Below are the maximum atomic spin moment, distance to the site's neighbours and change in volume per atom of 10 point defects in crystals that contain oxygen. All values come from r2SCAN+D3(BJ)-ATM calculations run in the unnamed code.

| crystal | crystal structure | defect | max. spin moment of an atom (μB) | mean distance to neighbours (Å) | change in volume (%) |
|---|---|---|---|---|---|
| YTaO4 | P2/c | Sr-doped, cell of 24 atoms | 0.089 | 2.5002 | 3.18 |
| MgZn2O3 | Pmm2 | 6.25% Ag | 0.280 | 2.2039 | 1.22 |
| Ba2SnO4 | I4/mmm | Bi-doped, cell of 35 atoms | 0.216 | 2.1973 | 2.52 |
| Ga2O3 | C2/m | Ca-doped, cell of 30 atoms | 0.196 | 2.1322 | 4.14 |
| Mg3Nb6O11 | P-3m1 | Mo-doped, cell of 40 atoms | 0.580 | 2.1314 | -0.46 |
| Ge2SnO6 | C2 | Bi-doped, cell of 36 atoms | 0.199 | 2.1085 | 1.27 |
| LiNbO3 | R3c | Hf-doped, cell of 40 atoms | 0.260 | 2.0915 | 3.18 |
| MgWO4 | P2/c | Cu-doped, cell of 24 atoms | 0.723 | 2.0768 | -0.19 |
| KNbO3 | Amm2 | N-doped, cell of 40 atoms | 0.669 | 2.0405 | 0.62 |
| K2TaNbO6 | P4/mmm | Ru-doped, cell of 40 atoms | 1.490 | 1.9646 | -0.98 |

Ranked by maximum atomic spin moment, the crystals largely fall in the reverse order in change in volume per atom, but the match is not exact. One exception is Hf-doped LiNbO3 compared with Bi-doped Ge2SnO6. Its maximum atomic spin moment of 0.260 μB exceeds the 0.199 μB of Bi-doped Ge2SnO6, while its change in volume per atom of 3.18 % is larger than the 1.27 % of Bi-doped Ge2SnO6. Ca-doped Ga2O3 and Bi-doped Ge2SnO6 have nearly the same maximum atomic spin moment (0.196 μB and 0.199 μB) but clearly different change in volume per atom (4.14 % and 1.27 %).